**Table of lattice parameter a and density for crystals of space group Immm that contain copper**

We calculate the lattice parameter a and density of 14 crystals of space group Immm that contain copper. We use PBEsol and run the calculations in GPAW. The table below shows the results. We list the mean atomic mass for comparison. It comes from the formula, not from the calculations.

| crystal | a (Å) | density (g/cm³) | mean atomic mass (u) |
|---|---|---|---|
| InCuAu2Sn2 | 3.41 | 11.29 | 135 |
| NiCuAu2Sn2 | 3.92 | 12.03 | 126 |
| NiCuAg2Sn2 | 3.95 | 9.17 | 96 |
| NiCu2Rh2 | 2.64 | 10.62 | 78 |
| NiCu2Ru2 | 2.65 | 10.63 | 78 |
| NiCu2 | 2.49 | 9.33 | 62 |
| Ni2Cu3 | 2.49 | 9.34 | 62 |
| Co2NiCu2 | 2.48 | 9.33 | 61 |
| Fe2NiCu2 | 2.48 | 8.82 | 59 |
| Cu5Br2Cl3 | 3.63 | 5.75 | 58 |
| BaY2CuO5 | 3.66 | 6.29 | 51 |
| Al3Cu2 | 2.74 | 4.98 | 42 |
| Al2Cu | 2.77 | 4.53 | 39 |
| Al4Cu | 2.77 | 3.77 | 34 |

As a rule, a higher density comes with a higher mean atomic mass. The rule is a tendency, not a law. An exception is Ni2Cu3 against NiCuAg2Sn2. Its density is higher (9.34 g/cm³ against 9.17 g/cm³), yet its mean atomic mass is lower (62 u against 96 u).

Density follows from two numbers: the mean atomic mass and the volume per atom. Divide the first by the second. With u and Å³, multiply by 1.6605 for g/cm³. The 3 crystals that contain aluminium have a mean density of 4.43 g/cm³. The others have a mean of 9.33 g/cm³.